# Calculated ionisation energy, minimum direct gap, mean nearest-neighbour distance and electron affinity for films with (001) faces that contain oxygen

Entries: 16 films with (001) faces that contain oxygen. Columns: ionisation energy, minimum direct gap, mean nearest-neighbour distance and electron affinity, as calculated with PBE in VASP.

| crystal | crystal structure | film | ionisation energy (eV) | minimum direct gap (eV) | mean nearest-neighbour distance (Å) | electron affinity (eV) |
|---|---|---|---|---|---|---|
| Li2CO3(001) | C2/c | 5.8 Å | 5.953 | 5.1 | 1.49 | 1.02 |
| SrZrO3(001) | Pnma | 8.7 Å | 5.686 | 3.5 | 2.13 | 2.15 |
| ZrO2(001) | – | 14 Å, O at the surface | 5.918 | 3.2 | 2.08 | 2.82 |
| TeO2(001) | P2_12_12_1 | 17.6 Å | 6.931 | 3.0 | 1.89 | 3.95 |
| Zr2Hf3O10(001) | – | 8 Å, Zr at the surface | 5.057 | 3.0 | 2.02 | 2.11 |
| CaO(001) | rock salt | 14.5 Å | 4.062 | 2.9 | 2.39 | 1.14 |
| ZrTiO4(001) | P2_1 | 5.1 Å | 4.503 | 2.8 | 1.94 | 1.88 |
| Y2HfO5(001) | Cmcm | 5.4 Å | 4.016 | 2.7 | 2.08 | 1.53 |
| MgGeO3(001) | C2/m | 11.8 Å | 7.135 | 2.6 | 1.88 | 4.58 |
| Si2SeO3(001) | – | 7 Å, Se at the surface | 6.439 | 2.4 | 1.70 | 4.03 |
| Zr5S2O8(001) | – | 14 Å, S at the surface | 6.843 | 2.2 | 2.13 | 4.63 |
| MgTa2O6(001) | P4_2/mnm | 4.6 Å | 7.507 | 1.6 | 1.88 | 5.87 |
| AlGaO3(001) | C2/m | 16.8 Å | 6.980 | 1.6 | 1.85 | 5.54 |
| Zr3Ti3S4O8(001) | – | 8 Å, S at the surface | 6.808 | 1.5 | 2.05 | 5.35 |
| Ag2SO4(001) | Fddd | 15.3 Å | 6.086 | 1.2 | 1.72 | 4.85 |
| LiO2(001) | Pnnm | 5.3 Å | 4.643 | 0.4 | 1.55 | 4.26 |

In most cases a higher ionisation energy comes with a larger electron affinity. Li2CO3(001) and LiO2(001) run against this: Li2CO3(001) has the higher ionisation energy (5.953 eV against 4.643 eV), yet its electron affinity is smaller, 1.02 eV against 4.26 eV. MgTa2O6(001) has the highest ionisation energy (7.507 eV), Y2HfO5(001) the lowest (4.016 eV).